# Change in volume per atom, distance to the site's neighbours and maximum gap near the Fermi level for point defects in crystals that contain nitrogen

For 13 point defects in crystals that contain nitrogen, VASP calculations at the PBEsol level give the change in volume per atom, distance to the site's neighbours and maximum gap near the Fermi level shown below.

```
crystal	crystal structure	defect	change in volume (%)	mean distance to neighbours (Å)	max. gap near the Fermi level (eV)
Sc3In5N8	Cmm2	20% Zn	-3.026	2.037	0.93
YSc2In2N5	I4mm	10% Ti	-0.368	2.203	0.56
Sr2SiCN4	C2/m	Sb-doped, cell of 32 atoms	0.115	1.910	1.12
BN	Cmc2_1	C-doped, +1.6% biaxial strain in the (11-20) plane, cell of 32 atoms	0.171	1.590	4.40
AlGaIn2N4	I-4	Sn-doped, cell of 32 atoms	0.685	2.120	0.83
Ga2InN3	P3m1	Sb-doped, cell of 36 atoms	0.792	2.183	0.67
Zn6WTeN8	Pm	12.5% C	0.826	2.019	1.02
SrSi6N8	Imm2	6.25% C	0.867	1.783	1.86
Al5GaN6	P31m	5.56% C	0.988	1.959	3.23
Mg2SiSnN4	C2	Al-doped, cell of 32 atoms	1.371	1.889	2.03
AlGa2In2N5	Imm2	20% C	2.466	2.077	0.53
Si3N4	P6_3/m	16.7% Al	3.375	1.826	4.03
SiGe5N8	I-4	12.5% S	9.505	2.225	0.78
```

- The distance to the site's neighbours is mostly smaller where the maximum gap near the Fermi level is larger.
- SiGe5N8 with 12.5% S and AlGa2In2N5 with 20% C break the pattern. The maximum gap near the Fermi level of SiGe5N8 with 12.5% S is larger (0.78 eV against 0.53 eV), but its distance to the site's neighbours is larger (2.225 Å against 2.077 Å).
- Maximum gap near the Fermi level ranges from 0.53 eV for AlGa2In2N5 with 20% C to 4.40 eV for C-doped BN.